### Density of states near the Fermi level and mean nearest-neighbour distance in films with (10-11) faces

The table lists density of states near the Fermi level and mean nearest-neighbour distance for 12 films with (10-11) faces. All values were calculated with PBEsol in VASP.

<table>
<tr><th>crystal</th><th>crystal structure</th><th>film</th><th>DOS within 0.2 eV of the Fermi level (states/eV per atom)</th><th>mean nearest-neighbour distance (Å)</th></tr>
<tr><td>Bi(10-11)</td><td>R-3m</td><td>7.4 Å</td><td>0.15</td><td>3.08</td></tr>
<tr><td>Al4Cd(10-11)</td><td>R-3m</td><td>5.0 Å</td><td>0.28</td><td>2.63</td></tr>
<tr><td>TaN(10-11)</td><td>P-62m</td><td>4.9 Å</td><td>0.32</td><td>2.02</td></tr>
<tr><td>AlCu4(10-11)</td><td>R-3m</td><td>6.8 Å</td><td>0.32</td><td>2.45</td></tr>
<tr><td>PtTe(10-11)</td><td>R-3m</td><td>10.1 Å</td><td>0.56</td><td>2.57</td></tr>
<tr><td>Al3Ni2(10-11)</td><td>R-3m</td><td>9.5 Å</td><td>0.58</td><td>2.39</td></tr>
<tr><td>Ti3O2(10-11)</td><td>R-3c</td><td>8.4 Å</td><td>0.63</td><td>2.00</td></tr>
<tr><td>LaCu2(10-11)</td><td>P6/mmm</td><td>5.3 Å</td><td>0.84</td><td>2.55</td></tr>
<tr><td>Y4Sc2C3(10-11)</td><td>–</td><td>9 Å, Sc at the surface</td><td>0.99</td><td>2.31</td></tr>
<tr><td>Y2C(10-11)</td><td>–</td><td>9 Å, Y at the surface</td><td>1.04</td><td>2.37</td></tr>
<tr><td>Co6Ir(10-11)</td><td>R-3</td><td>8.3 Å</td><td>1.34</td><td>2.38</td></tr>
<tr><td>Y(10-11)</td><td>hcp</td><td>8.2 Å</td><td>2.21</td><td>3.39</td></tr>
</table>

Y(10-11) has the largest mean nearest-neighbour distance in the table, at 3.39 Å. Ti3O2(10-11) has the smallest mean nearest-neighbour distance, at 2.00 Å. Compare density of states near the Fermi level with mean nearest-neighbour distance. No clear pattern emerges in this table.